## The elastic constant C33, volume per atom, elastic constant C13 and elastic constant C12 of crystals of space group P6_3/mmc

The following table presents calculated values of the elastic constant C33, volume per atom, elastic constant C13 and elastic constant C12 for 6 crystals of space group P6_3/mmc. The calculations were performed in UPET with PET-MAD-S 1.6.

| crystal | C33 (GPa) | volume per atom (Å³) | C13 (GPa) | C12 (GPa) |
|---|---|---|---|---|
| Al | 137.2 | 15.986 | 54.1 | 72 |
| Sc2Ga | 128.5 | 20.314 | 36.0 | 66 |
| NaAuTe | 31.2 | 26.811 | 11.3 | 62 |
| LiCuF2 | 170.0 | 9.431 | 70.2 | 51 |
| BeInAs | 29.7 | 21.210 | 18.9 | 43 |
| Li2MgGa | 61.6 | 18.890 | 3.2 | 37 |

- Among these crystals, the volume per atom is largest for NaAuTe (26.811 Å³) and smallest for LiCuF2 (9.431 Å³).
- In most cases, a larger volume per atom is accompanied by a lower elastic constant C33.
- The tendency does not hold for Sc2Ga and Li2MgGa. The volume per atom is 20.314 Å³ for Sc2Ga and 18.890 Å³ for Li2MgGa, but the elastic constant C33 of Sc2Ga, 128.5 GPa, is higher than the 61.6 GPa of Li2MgGa.